**The density, volume per atom and maximum zone-centre phonon frequency without LO shift of crystals that contain molybdenum**

The following table holds the density, volume per atom and maximum zone-centre phonon frequency without LO shift of 16 crystals that contain molybdenum. Each value was obtained from an r2SCAN calculation in the unnamed plane-wave code.

| crystal | structure | density (g/cm³) | volume per atom (Å³) | max. phonon at Γ, no LO shift (cm⁻¹) |
|---|---|---|---|---|
| MoC2 | P6_222 | 7.6 | 8.76 | 688.0 |
| WMoN2 | P6_3/mmc | 12.7 | 10.03 | 566.5 |
| HfTi2MoN4 | I-4m2 | 8.7 | 10.21 | 584.5 |
| AlCo2Mo | P4/mmm | 8.4 | 11.94 | 365.8 |
| WMoB | P3m1 | 12.5 | 12.86 | 692.2 |
| AlCu2Mo | P4/mmm | 7.9 | 13.07 | 312.8 |
| Na2MoO4 | spinel | 3.7 | 13.31 | 909.8 |
| Nb2MoO8 | Cmm2 | 4.4 | 14.01 | 951.1 |
| MoP | NiAs type | 7.3 | 14.45 | 457.6 |
| WMoSi | R3m | 11.4 | 14.95 | 373.5 |
| IrMo3 | Pm-3n | 13.0 | 15.31 | 270.1 |
| WMoGe | P3m1 | 12.5 | 15.63 | 235.9 |
| WMo3 | Immm | 12.5 | 15.71 | 268.1 |
| TiMo3 | Pm-3n | 8.8 | 15.85 | 286.7 |
| NbMo3 | Immm | 9.8 | 16.15 | 267.6 |
| TiNbMo2 | P2/m | 8.5 | 16.27 | 273.9 |

The maximum zone-centre phonon frequency without LO shift ranges from 235.9 cm⁻¹ for WMoGe to 951.1 cm⁻¹ for Nb2MoO8. As a rule, a higher maximum zone-centre phonon frequency without LO shift goes with a smaller volume per atom, though the rule need not hold for every pair. Compare Nb2MoO8 with WMoN2. The maximum zone-centre phonon frequency without LO shift is 951.1 cm⁻¹ for Nb2MoO8 and 566.5 cm⁻¹ for WMoN2. The volume per atom, however, is 14.01 Å³ for Nb2MoO8 and 10.03 Å³ for WMoN2, so it is larger for Nb2MoO8. The tendency also fails for TiNbMo2 and WMoGe. The maximum zone-centre phonon frequency without LO shift is higher for TiNbMo2 (273.9 cm⁻¹) than for WMoGe (235.9 cm⁻¹). The volume per atom, by contrast, is larger for TiNbMo2 (16.27 Å³) than for WMoGe (15.63 Å³). MoC2 and WMoB have nearly the same maximum zone-centre phonon frequency without LO shift, 688.0 cm⁻¹ and 692.2 cm⁻¹. Their volumes per atom differ clearly, at 8.76 Å³ and 12.86 Å³.